Crystals that contain phosphorus: bulk modulus and transverse speed of sound

UPET calculations at the PET-OMAD-S level provide the bulk modulus and transverse speed of sound listed here for 14 crystals that contain phosphorus.

| crystal | bulk modulus (GPa) | transverse speed of sound (km/s) |
|---|---|---|
| Mg3Sb2P4 (P-43m) | 53.4 | 1.50 |
| In5Bi2AsP2 (Cm) | 46.8 | 1.79 |
| Al3In3PN5 (P3m1) | 133.3 | 2.19 |
| In3AsP2 (I-4m2) | 61.4 | 2.40 |
| LaScP2 (P4/mmm) | 75.7 | 2.75 |
| Al3Sb2P (P3m1) | 59.0 | 2.79 |
| NbP (rock salt) | 179.0 | 2.79 |
| LiCdP (half-Heusler) | 59.1 | 2.83 |
| MgGa2P2 (P6_3/mmc) | 69.8 | 3.21 |
| Al3Ga2AsP4 (R3m) | 77.6 | 3.55 |
| TaVMoP3 (P-6) | 197.3 | 3.84 |
| AlP (rock salt) | 115.1 | 3.94 |
| B12Bi2SbAs3P6 (Pm) | 135.8 | 4.19 |
| B4P3N (Cm) | 189.1 | 6.85 |

As a rule, a higher bulk modulus goes with a higher transverse speed of sound in this table, though not in every case. Compared with LiCdP, Al3In3PN5 has the higher bulk modulus (133.3 GPa against 59.1 GPa), yet its transverse speed of sound, at 2.19 km/s against 2.83 km/s, is lower.